The ionisation energy and minimum direct gap of 20 films with (11-20) faces were calculated with PBE0@PBE in GPAW 26.7.0, and the results are collected in the following table. The crystal structures used here had been relaxed beforehand with another method, PBE.

```
crystal           crystal structure                    film  ionisation energy (eV)  minimum direct gap (eV)
LiBC(11-20)                P6_3/mmc                   4.1 Å                    4.38                      1.7
SnPbTeSe(11-20)                 R3m                   6.7 Å                    5.08                      1.8
GaInP2(11-20)                   R3m                   6.1 Å                    6.05                      2.1
SnPbTeS(11-20)                  R3m                   8.8 Å                    5.20                      2.2
BaMg2P2(11-20)                P-3m1                   6.6 Å                    4.61                      2.5
Al2GaSb3(11-20)                P3m1                   4.4 Å                    5.71                      2.6
Al2InSb3(11-20)                P3m1                   4.5 Å                    5.71                      2.6
GaInAsP(11-20)                 P3m1                   6.2 Å                    6.12                      2.6
Al3In2N5(11-20)                   –  8 Å, In at the surface                    6.01                      2.7
Al2CS(11-20)                    R3m                   6.9 Å                    5.80                      2.7
AlGa2As2P(11-20)               P3m1                   8.0 Å                    5.99                      2.9
YAl2InN4(11-20)                P3m1                   8.5 Å                    5.54                      3.0
Al2SbAs(11-20)                  R3m                   4.2 Å                    6.12                      3.1
BeCdTeSe(11-20)                P3m1                   6.2 Å                    6.60                      3.4
MgZnCdTe3(11-20)               P3m1                   4.5 Å                    6.50                      3.8
Zn2TeSe(11-20)                  R3m                   4.2 Å                    6.63                      3.9
SiC(11-20)                 wurtzite         9.3 Å, H-capped                    6.05                      4.5
LaLuO3(11-20)                  P3m1                   5.6 Å                    5.83                      5.2
LiTaO3(11-20)                   R3c                  10.4 Å                    8.24                      6.0
NaYF4(11-20)                   R-3m                   5.9 Å                   10.26                      8.8
```

Of all the crystals in the table, NaYF4(11-20) has the highest ionisation energy, 10.26 eV, and LiBC(11-20) the lowest, 4.38 eV. The ionisation energy and the minimum direct gap tend to rise together: where the ionisation energy is higher, the minimum direct gap is usually larger too. GaInP2(11-20) and YAl2InN4(11-20) go against this tendency. GaInP2(11-20) has the higher ionisation energy (6.05 eV against 5.54 eV), yet its minimum direct gap is smaller: 2.1 eV against 3.0 eV.